Calculated density, volume per atom and net spin moment per atom of 7 crystals of space group Pnma (PBEsol, VASP). The mean atomic mass column comes from the formula alone.

```json
[
  {"crystal": "Gd2Se2O", "density (g/cm³)": 7.4, "volume per atom (Å³)": 21.917, "net moment per atom (μB)": 2.8, "mean atomic mass (u)": 97.69},
  {"crystal": "MnSe2", "density (g/cm³)": 6.3, "volume per atom (Å³)": 18.668, "net moment per atom (μB)": 0.0, "mean atomic mass (u)": 70.96},
  {"crystal": "Co2Si", "density (g/cm³)": 7.9, "volume per atom (Å³)": 10.248, "net moment per atom (μB)": 0.1, "mean atomic mass (u)": 48.65},
  {"crystal": "SrRuO3", "density (g/cm³)": 6.6, "volume per atom (Å³)": 11.863, "net moment per atom (μB)": 0.4, "mean atomic mass (u)": 47.34},
  {"crystal": "MnCoSi", "density (g/cm³)": 6.9, "volume per atom (Å³)": 11.418, "net moment per atom (μB)": 1.1, "mean atomic mass (u)": 47.32},
  {"crystal": "ZrCrO3", "density (g/cm³)": 5.5, "volume per atom (Å³)": 11.573, "net moment per atom (μB)": 0.8, "mean atomic mass (u)": 38.24},
  {"crystal": "CuSO4", "density (g/cm³)": 3.9, "volume per atom (Å³)": 11.255, "net moment per atom (μB)": 0.2, "mean atomic mass (u)": 26.60}
]
```

Co2Si has the highest density (7.9 g/cm³), CuSO4 the lowest density (3.9 g/cm³). Crystals with a higher density mostly have a higher mean atomic mass. Compared with MnSe2, MnCoSi has the higher density (6.9 g/cm³ against 6.3 g/cm³), yet its mean atomic mass of 47.32 u is lower than the 70.96 u of MnSe2. Although its atoms are heavier, MnSe2 is the less dense of the two. Its volume per atom, 18.668 Å³ against 11.418 Å³ for MnCoSi, accounts for this. For the 4 crystals that contain oxygen, the density averages 5.8 g/cm³. The remaining crystals average 7.0 g/cm³.